### Calculated densities of states near the Fermi level for crystals of space group I4/mmm

For 10 crystals of space group I4/mmm I have put together the densities of states near the Fermi level below. None of these numbers are measured. They come from PBE calculations run in CP2K. The crystal structures themselves had been relaxed beforehand with a different method, PBEsol. The mean atomic mass is fixed by the formula, so it is not something the calculations produced.

```
crystal,mean atomic mass (u),DOS within 0.2 eV of the Fermi level (states/eV per atom)
ZrHf2C3,80.71,0.136
Zr2HfN3,67.16,0.304
La2NiO4,57.22,0.359
Ir2Si2Ge,102.65,0.367
Ni2Si,48.49,0.407
CaNi2P2,43.88,0.430
AlTc2,73.66,0.536
TaAl2,78.30,0.646
VNi3,56.76,0.671
TiW2,138.52,0.944
```

The density of states near the Fermi level is highest for TiW2 (0.944 states/eV per atom) and lowest for ZrHf2C3 (0.136 states/eV per atom). If you sort the crystals by mean atomic mass, the density of states near the Fermi level jumps around without any clear trend.